Table of volume per atom, density and density of states near the Fermi level, crystals that contain titanium

Calculated values of volume per atom, density and density of states near the Fermi level follow for 13 crystals that contain titanium. Method: WC. Program: GPAW. Note on the mass column: it is taken from the formula and was not calculated.

```
crystal        structure  mean atomic mass (u)  volume per atom (Å³)  density (g/cm³)  DOS within 0.2 eV of the Fermi level (states/eV per atom)
TiAlMo      half-Heusler                 56.93                  18.5            5.124                                                       1.44
TiRh           CsCl type                 75.39                  14.6            8.553                                                       1.38
Zr2TiZn           P4/mmm                 73.92                  18.9            6.511                                                       1.13
MgZr2Ti           P4/mmm                 63.66                  20.9            5.065                                                       0.95
Ti2NiW            P4/mmm                 84.57                  14.4            9.727                                                       0.91
TiAl2CoNi2          P3m1                 46.36                  12.1            6.358                                                       0.78
TiCu4Ag            F-43m                 68.32                  13.1            8.654                                                       0.69
TiAl2             I4/mmm                 33.94                  15.9            3.540                                                       0.51
Zr2TiTaN2           Amm2                 73.21                  14.2            8.582                                                       0.44
TiTaC2            P4/mmm                 63.21                  10.5            9.970                                                       0.30
Ti2NbC3            P-3m1                 37.45                  10.3            6.023                                                       0.28
Ti2TaC3            P-3m1                 52.12                  10.3            8.374                                                       0.26
TiB2              P6/mmm                 23.16                   8.4            4.574                                                       0.14
```

The density of TiTaC2 is the highest in the set (9.970 g/cm³). The density of TiAl2 is the lowest (3.540 g/cm³). In most cases, a higher density goes with a higher mean atomic mass. TiTaC2 and TiRh go against this. TiTaC2 has the higher density (9.970 g/cm³ against 8.553 g/cm³), yet its mean atomic mass is lower: 63.21 u against 75.39 u. TiRh has the heavier atoms but is still the less dense of the two. Its atoms take up more room: 14.6 Å³ per atom against 10.5 Å³ for TiTaC2. Density is mean atomic mass over volume per atom, so this accounts for the difference. Compare also TiAl2CoNi2 with MgZr2Ti. The density is higher for TiAl2CoNi2 (6.358 g/cm³) than for MgZr2Ti (5.065 g/cm³). The mean atomic mass does not follow. It is lower for TiAl2CoNi2 (46.36 u) than for MgZr2Ti (63.66 u). MgZr2Ti is less dense than TiAl2CoNi2 although its atoms are heavier. The reason is volume: 20.9 Å³ per atom for MgZr2Ti, against 12.1 Å³ for TiAl2CoNi2. Density is mean atomic mass over volume per atom. Grouped by whether they contain aluminium: mean density is 5.007 g/cm³ for the 3 that do and 7.603 g/cm³ for those that do not.